For 7 aluminium-doped crystals, the density of states near the Fermi level and substitution energy were calculated with PBE+D3(BJ). The program used was GPAW. The table below shows the results.

```
crystal	crystal structure	defect	DOS within 0.4 eV of the Fermi level (states/eV per atom)	substitution energy (eV)
NbWS4	P-6m2	Al-doped, cell of 24 atoms	0.3	2.46
TaNbTe2Se2	P-6m2	Al-doped, cell of 24 atoms	0.7	2.17
TiS2	CdI2 type	Al-doped, cell of 27 atoms	0.2	1.95
ZrTiTe4	P2/m	Al-doped, cell of 24 atoms	0.4	1.73
TiSnSe4	P-3m1	Al-doped, +1% biaxial strain in the (0001) plane, cell of 24 atoms	0.2	1.54
ZrNbTeS3	P3m1	Al-doped, cell of 24 atoms	0.5	1.08
ReSnSeS3	P3m1	Al-doped, cell of 24 atoms	0.4	-1.78
```

Split the table in two groups. The 3 crystals that contain tellurium have a mean density of states near the Fermi level of 0.5 states/eV per atom, and all others have a mean of 0.3 states/eV per atom. The substitution energy does not follow the density of states near the Fermi level in any clear way for these crystals. Defect energies in this section are for neutral defects, with atoms exchanged with the pure elements.